Comparison of density and volume per atom across elemental crystals

Calculations with revPBE in GPAW 26.7.0 gave the density and volume per atom of the 15 elemental crystals shown below.

| crystal | structure | density (g/cm³) | volume per atom (Å³) |
|---|---|---|---|
| C | diamond | 3.5 | 5.74 |
| Ni | bcc | 8.7 | 11.20 |
| Al | fcc | 2.7 | 16.74 |
| Ti | bcc | 4.5 | 17.58 |
| Sn | P6_3/mmc | 5.3 | 37.37 |
| Sn | diamond | 5.3 | 37.44 |
| Nb | fcc | 8.2 | 18.91 |
| Ag | P6_3/mmc | 9.7 | 18.41 |
| Ge | P6_3/mmc | 4.9 | 24.40 |
| Ge | Pm-3m | 6.0 | 20.23 |
| Ru | hcp | 12.1 | 13.86 |
| C | P6_3/mmc | 3.5 | 5.77 |
| Ge | diamond | 4.9 | 24.45 |
| Al | Fmmm | 2.4 | 18.92 |
| Si | diamond | 2.2 | 20.78 |

The volume per atom and the density show no evident connection here. Density is the mean atomic mass divided by the volume per atom. With the mass in u and the volume in Å³, the quotient times 1.6605 gives g/cm³. Nb and Al (Fmmm) have nearly the same volume per atom, 18.91 Å³ and 18.92 Å³, but clearly different densities, 8.2 g/cm³ and 2.4 g/cm³. At the two ends of the range in volume per atom stand Sn (diamond), with 37.44 Å³, and C (diamond), with 5.74 Å³.